### Calculated maximum zone-centre phonon frequency without LO shift, volume per atom and minimum optical phonon frequency for crystals of three elements

The table lists the maximum zone-centre phonon frequency without LO shift, volume per atom and minimum optical phonon frequency of 9 crystals of three elements. We calculate all values with PBE in VASP.

| crystal | structure | max. phonon at Γ, no LO shift (cm⁻¹) | volume per atom (Å³) | min. optical phonon at Γ (cm⁻¹) |
|---|---|---|---|---|
| WMoN2 | Pnnm | 599 | 10.16 | -145 |
| Ti5SiN8 | F-43m | 827 | 10.53 | -226 |
| Sc2AlN3 | C2/m | 652 | 10.60 | 56 |
| HfNbO4 | P-4m2 | 644 | 10.98 | -70 |
| MgV2O6 | C2/m | 991 | 13.74 | 78 |
| Al5InAs6 | P31m | 348 | 24.42 | 62 |
| Mg2InTl | F-43m | 160 | 25.74 | 73 |
| Cd3SeS2 | P3m1 | 278 | 27.29 | 31 |
| KBiTe2 | R-3m | 124 | 38.06 | 62 |

The volume per atom ranges from 10.16 Å³ for WMoN2 up to 38.06 Å³ for KBiTe2. Crystals with a higher maximum zone-centre phonon frequency without LO shift tend to have a smaller volume per atom. The trend breaks for MgV2O6 and WMoN2. Although the maximum zone-centre phonon frequency without LO shift of MgV2O6 is higher (991 cm⁻¹, compared with 599 cm⁻¹ for WMoN2), the volume per atom of MgV2O6 is larger (13.74 Å³, compared with 10.16 Å³).

When the table gives a negative phonon frequency, we read it as an imaginary frequency. It indicates that the crystal is not stable in the structure we use here.